# Calculated bulk modulus, shear modulus and longitudinal speed of sound of crystals that contain oxygen

Each of the 15 crystals that contain oxygen below appears with its bulk modulus, shear modulus and longitudinal speed of sound. The values come from calculations with PBEsol in the unnamed plane-wave code.

```
crystal       structure  bulk modulus (GPa)  shear modulus (GPa)  longitudinal speed of sound (km/s)
CsK3Tl4O4            P1                21.1                   12                                2.40
Ti2SnO6              C2                 6.3                    9                                2.41
Ag6TeO6             R-3                68.6                   17                                3.40
SnSiO4             P2_1                25.4                   25                                3.86
Lu2O3              R-3c               161.7                   73                                5.13
KLaZrO4          P4/nmm                91.1                   42                                5.39
HfZn2SnO6            R3               165.9                   44                                5.43
MgHfTa2O8            P2               171.9                   75                                5.71
TiIr2WO8           Immm               274.7                   80                                6.30
MgGaInO4           Imma               153.9                   67                                6.61
SrCaSn2O6        P4/mmm               160.0                   89                                6.92
ZrO2               Pbca               177.9                   67                                7.19
TiZn2Ni2SiO8       Imm2               197.4                   66                                7.26
Zn4Si3GeO12          R3               238.5                  134                                8.46
Ti2AlO5            Cmcm               189.9                   81                                8.71
```

A higher longitudinal speed of sound usually goes with a higher bulk modulus, although the trend is not strict. Compare MgGaInO4 with HfZn2SnO6: the longitudinal speed of sound of MgGaInO4, 6.61 km/s, exceeds that of HfZn2SnO6, 5.43 km/s, yet the bulk modulus of MgGaInO4, 153.9 GPa, is lower than the 165.9 GPa of HfZn2SnO6. The 3 crystals that contain zinc have a mean bulk modulus of 200.6 GPa, the others one of 125.2 GPa.